### Crystals of four elements: calculated band gap and effective hole mass

We calculated the band gap and effective hole mass of 11 crystals of four elements with LDA in SIESTA. The table gives the values. The mean atomic mass in the table was not a result of the calculations but followed from the formula of each crystal.

```
crystal	structure	band gap (eV)	hole mass (mₑ)	mean atomic mass (u)
Na2SbPN4	I-4	2.52	1.6	31.84
ZnGa2SiO6	I4/m	1.02	2.3	32.89
ScZn3InO6	R3m	1.56	1.5	41.08
Al3SbAsP	P3m1	0.47	0.2	51.43
GaCuSeS	Cc	0.70	0.3	61.08
Mg3BeHg3S7	R3m	0.66	0.3	64.87
YZn3As2P	P-6m2	0.66	0.2	66.55
Al3In3As5P	P3m1	0.66	0.2	69.25
Ga2InAs2P	Imm2	0.30	0.1	72.51
W3MoSe2S6	Imm2	0.74	0.7	83.15
HfTiAs2Br2	Pm	0.88	1.5	89.33
```

The effective hole mass ranged from 0.1 mₑ for Ga2InAs2P to 2.3 mₑ for ZnGa2SiO6, so these two crystals had the smallest and the largest effective hole mass in the set. The effective hole mass and the band gap mostly rose together: crystals with a larger effective hole mass generally showed a larger band gap. Against this tendency, ZnGa2SiO6 had a larger effective hole mass than Na2SbPN4 (2.3 mₑ against 1.6 mₑ) but a band gap that was smaller (1.02 eV against 2.52 eV). Among the crystals in the table, 3 contain zinc. Their mean effective hole mass came to 1.3 mₑ, while the remaining crystals averaged 0.6 mₑ.

As is usual for LDA, the calculated band gaps were likely smaller than measured ones.